# Computed Poisson's ratio, shear modulus and longitudinal speed of sound, crystals of space group Pmmm

Entries: 11 crystals of space group Pmmm. Columns: Poisson's ratio, shear modulus and longitudinal speed of sound, as calculated with EAM in LAMMPS. The mean atomic mass is not a calculated result. It follows from the formula.

```
crystal,Poisson's ratio,mean atomic mass (u),shear modulus (GPa),longitudinal speed of sound (km/s)
Fe2CoPt,0.390,91.4,40,4.2
Fe2NiPt,0.382,91.4,43,4.2
Fe2CoPd,0.372,69.3,43,4.8
AlCoNiPt,0.367,84.9,46,4.5
FeCo2Pd,0.366,70.0,49,5.0
NiCu7Ag2Pt2,0.360,92.5,33,3.6
Fe2CoAg,0.356,69.6,40,4.5
Fe2CoNi,0.352,57.3,46,4.9
Fe3Ni7PdPt,0.351,73.3,53,4.7
Fe3Pd4Pt,0.350,98.5,61,4.7
TiTaW2,0.301,149.1,96,4.8
```

In most cases a higher Poisson's ratio comes with a lower shear modulus. The comparison between Fe2NiPt and NiCu7Ag2Pt2 breaks the pattern. The Poisson's ratio is 0.382 for Fe2NiPt and 0.360 for NiCu7Ag2Pt2, but the shear modulus of Fe2NiPt, 43 GPa, is higher than the 33 GPa found for NiCu7Ag2Pt2.

Likewise, AlCoNiPt has a higher Poisson's ratio than Fe2CoAg (0.367 against 0.356) while its shear modulus (46 GPa) is higher than that of Fe2CoAg (40 GPa). The shear modulus is highest for TiTaW2 and lowest for NiCu7Ag2Pt2, at 96 GPa and 33 GPa.